**Density of states near the Fermi level and Fermi velocity computed for a set of crystals of three elements**

The table lists 8 crystals of three elements with their density of states near the Fermi level and Fermi velocity. We calculated these values with HSE06, using the unnamed plane-wave code. Structural relaxation preceded these calculations and used r2SCAN. The mean atomic mass is not a computed result. It follows directly from the chemical formula.

| crystal | DOS within 0.2 eV of the Fermi level (states/eV per atom) | mean atomic mass (u) | mean Fermi velocity (×10⁵ m/s) |
|---|---|---|---|
| MgNbPt2 (P4/mmm) | 0.29 | 126.8 | 7.959 |
| NbCu2Pt (P4/mmm) | 0.75 | 103.8 | 4.619 |
| InCuPd2 (P4/mmm) | 0.17 | 97.8 | 8.808 |
| HfNbN2 (Pmm2) | 0.43 | 74.9 | 3.898 |
| LuZrN2 (R-3m) | 0.21 | 73.6 | 9.209 |
| Zr2TiAl (P4/mmm) | 0.88 | 64.3 | 3.761 |
| AlGaNi2 (Heusler) | 0.30 | 53.5 | 10.084 |
| ZrNbC2 (R-3m) | 0.27 | 52.0 | 7.670 |

The density of states near the Fermi level reaches its maximum of 0.88 states/eV per atom for Zr2TiAl. Its minimum, 0.17 states/eV per atom, belongs to InCuPd2. In most cases, the crystals with a higher Fermi velocity have a lower density of states near the Fermi level. An exception appears for AlGaNi2 and InCuPd2. Their Fermi velocities are 10.084 ×10⁵ m/s and 8.808 ×10⁵ m/s, so the Fermi velocity of AlGaNi2 is higher. Their densities of states near the Fermi level are 0.30 states/eV per atom and 0.17 states/eV per atom, so the density of states near the Fermi level of AlGaNi2 is higher.